Distance to the site's neighbours, change in volume per atom and maximum gap near the Fermi level of point defects in crystals that contain silicon

This table covers 11 point defects in crystals that contain silicon. For each crystal it gives the distance to the site's neighbours, change in volume per atom and maximum gap near the Fermi level. The values come from calculations with PBEsol, run in VASP.

\begin{tabular}{lrrrrr}
\hline
crystal & crystal structure & defect & mean distance to neighbours (Å) & change in volume (\%) & max. gap near the Fermi level (eV) \\
\hline
SiO2 & P4\_2/mnm & Ge-doped, cell of 24 atoms & 1.8612 & 2.408 & 4.41 \\
Mg2SiO4 & spinel & 25\% Ga & 1.8560 & 2.950 & 4.38 \\
Si3N4 & P6\_3/m & 8.33\% In & 2.0196 & 4.793 & 3.95 \\
SnSiO4 & P2 & 4.17\% Cl & 2.1957 & 3.963 & 1.84 \\
Si2SnO6 & C2 & Sb-doped, cell of 36 atoms & 1.9855 & 1.257 & 1.70 \\
Mg2SiSnN4 & I-4 & Sb-doped, +3\% biaxial strain in the (001) plane, cell of 32 atoms & 2.0352 & 4.045 & 1.51 \\
SiGe2SnO8 & C2/m & 6.25\% Cl & 2.3726 & 10.786 & 1.50 \\
OsSi & R3 & 6.25\% Ir, +1\% biaxial strain in the (111) plane & 2.4275 & 0.132 & 0.37 \\
HfSiC2 & P3m1 & La-doped, cell of 48 atoms & 2.3320 & 1.537 & 0.33 \\
Si & P6\_3/mmc & Ge-doped, −1.5\% biaxial strain in the (0001) plane, cell of 36 atoms & 2.3681 & 0.134 & 0.29 \\
SiC & P6\_3mc & 4.17\% As & 2.2135 & 3.060 & 0.29 \\
\hline
\end{tabular}

The distance to the site's neighbours ranges from 1.8560 Å for Mg2SiO4 with 25% Ga to 2.4275 Å for OsSi with 6.25% Ir. As a rule, a larger maximum gap near the Fermi level goes with a smaller distance to the site's neighbours in this table. SiGe2SnO8 with 6.25% Cl and SiC with 4.17% As form an exception. SiGe2SnO8 with 6.25% Cl has the larger maximum gap near the Fermi level of the two, with 1.50 eV against 0.29 eV. Its distance to the site's neighbours, however, is larger, with 2.3726 Å against 2.2135 Å. The tendency also fails for OsSi with 6.25% Ir and Ge-doped Si. Here OsSi with 6.25% Ir has a larger maximum gap near the Fermi level (0.37 eV versus 0.29 eV). Its distance to the site's neighbours, however, is larger (2.4275 Å versus 2.3681 Å).